Surface energy, mean nearest-neighbour distance and density of states near the Fermi level across films that contain nitrogen

For 7 films that contain nitrogen, the table gives the surface energy, mean nearest-neighbour distance and density of states near the Fermi level as calculated with PBE in Quantum ESPRESSO 7.5.

| crystal | crystal structure | film | surface energy (J/m²) | mean nearest-neighbour distance (Å) | DOS within 0.2 eV of the Fermi level (states/eV per atom) |
|---|---|---|---|---|---|
| NbN(11-20) | WC type | 10.3 Å | 2.85 | 2.171 | 0.477 |
| TaMoN2(10-10) | P-3m1 | 7.5 Å | 2.02 | 2.136 | 0.455 |
| Hf3N2(11-20) | R3m | 8.0 Å | 2.21 | 2.135 | 0.640 |
| Ca2WN2(010) | C2/m | 7.8 Å | 0.78 | 2.117 | 0.444 |
| Ti3CN2(001) | Immm | 18.2 Å | 2.59 | 2.096 | 0.381 |
| Ti2NbN3(001) | I4/mmm | 12.9 Å | 1.32 | 2.089 | 0.484 |
| CaN2(100) | I4/mmm | 9.0 Å | 0.54 | 1.625 | 0.595 |

On the whole, the surface energy is higher where the mean nearest-neighbour distance is larger. TaMoN2(10-10) and Ti3CN2(001) are an exception. With 2.136 Å against 2.096 Å, TaMoN2(10-10) has the larger mean nearest-neighbour distance, yet its surface energy of 2.02 J/m² is lower than the 2.59 J/m² of Ti3CN2(001). Of all entries, NbN(11-20) has the largest mean nearest-neighbour distance (2.171 Å) and CaN2(100) the smallest mean nearest-neighbour distance (1.625 Å).